Crystals that contain nickel compared by mean nearest-neighbour distance and density

For 6 crystals that contain nickel, the mean nearest-neighbour distance and density below were calculated with PBE in VASP 6.6.1.

```
crystal	mean nearest-neighbour distance (Å)	density (g/cm³)
VNi3Si3Ge (Pm)	2.36	6.16
NiPt2Ge (Pmn2_1)	2.52	14.16
Ga2FeNi5N2 (I4/mmm)	2.05	7.88
NiMo2 (fluorite)	2.49	8.75
Ni2SiAs (Pmn2_1)	2.33	6.88
NiRu2 (CdI2 type)	2.62	11.07
```

- Of these, NiRu2 has the largest mean nearest-neighbour distance (2.62 Å) and Ga2FeNi5N2 the smallest mean nearest-neighbour distance (2.05 Å).
- As a tendency, the mean nearest-neighbour distance is larger where the density is higher.
- The tendency does not hold for Ga2FeNi5N2 against VNi3Si3Ge. With a density of 7.88 g/cm³ against 6.16 g/cm³, Ga2FeNi5N2 still has a mean nearest-neighbour distance of 2.05 Å, which is smaller than the 2.36 Å of VNi3Si3Ge.

Densities from PBE are usually slightly too low, since its volumes are usually slightly larger than measured.